### Crystals that contain strontium compared by formation energy, density and volume per atom

The table lists the formation energy, density and volume per atom of 7 crystals that contain strontium, all calculated with PET-OMAD-S+D3(BJ) in UPET 0.3.1.

```
crystal,structure,formation energy (eV/atom),density (g/cm³),volume per atom (Å³)
SrHfS3,P4mm,-1.8686,5.148,23.372
SrIn2P2,P6_3/mmc,-0.6163,5.091,24.737
Sr3ReH7,P6_3/mmc,-0.4971,4.827,14.265
SrSnS3,Pnma,-1.3671,4.735,21.216
SrPbPI,Pmm2,-0.6388,4.547,41.331
Sr2Ca2AsPBr2,I4/mmm,-1.6373,4.081,26.502
Sr2MgB2S6,C2/m,-1.3687,3.171,19.686
```

At −0.4971 eV/atom, the formation energy of Sr3ReH7 is the highest in the table. At the other end stands SrHfS3, whose formation energy of −1.8686 eV/atom is the lowest. Knowing the formation energy of one of these crystals tells us little about its volume per atom. The mean formation energy is −1.5348 eV/atom for the 3 crystals that contain sulfur and −0.8474 eV/atom for those that do not.